Calculated values of the c-axis Drude plasma energy, Debye temperature, bulk modulus and elastic constant C11 are reported here for 14 crystals that contain sulfur. All calculations used PBEsol as implemented in the unnamed code.

| crystal | structure | c-axis Drude plasma energy (eV) | elastic Debye temperature (K) | bulk modulus (GPa) | C11 (GPa) |
|---|---|---|---|---|---|
| TaMoCS | P3m1 | 4.7 | 567.9 | 257.8 | 430.51 |
| NbVCS | R3m | 2.5 | 590.4 | 204.7 | 356.20 |
| VWCS | R3m | 5.8 | 442.2 | 215.3 | 347.57 |
| NiS | NiAs type | 5.8 | 284.4 | 160.4 | 207.92 |
| TiS | P4/nmm | 2.0 | 461.1 | 102.0 | 202.90 |
| Sc2AsS | R-3m | 5.1 | 475.6 | 98.8 | 178.99 |
| ScS | NiAs type | 4.6 | 548.9 | 108.8 | 171.55 |
| Sc2SeS | R-3m | 2.8 | 418.6 | 98.2 | 159.96 |
| Sc3Sb2S | P-3m1 | 2.2 | 351.3 | 81.2 | 131.34 |
| Lu3Sb2S | P-3m1 | 2.6 | 257.5 | 77.0 | 129.22 |
| Sc2GeS | R-3m | 2.4 | 390.1 | 89.8 | 127.77 |
| Y3Sb2S | P-3m1 | 2.5 | 307.1 | 74.2 | 125.07 |
| La3Sb2S | P-3m1 | 2.3 | 251.1 | 65.3 | 109.74 |
| KTiS2 | P-3m1 | 1.0 | 421.8 | 62.1 | 107.69 |

In general, the c-axis Drude plasma energy is higher where the bulk modulus is higher, although the trend is not strict. TiS and Lu3Sb2S run against this tendency. The bulk modulus of TiS is higher (102.0 GPa against 77.0 GPa), yet its c-axis Drude plasma energy is lower (2.0 eV against 2.6 eV). The comparison of NbVCS with Sc2AsS yields a further exception. Of the two, NbVCS has the higher bulk modulus, 204.7 GPa as opposed to 98.8 GPa. Its c-axis Drude plasma energy, however, is lower: 2.5 eV for NbVCS against 5.1 eV for Sc2AsS. Sc2AsS and Sc2SeS have nearly the same bulk modulus (98.8 GPa and 98.2 GPa) but clearly different values of c-axis Drude plasma energy (5.1 eV and 2.8 eV). The group series Sc3Sb2S 2.2 eV, Y3Sb2S 2.5 eV, La3Sb2S 2.3 eV gives no uniform trend in c-axis Drude plasma energy.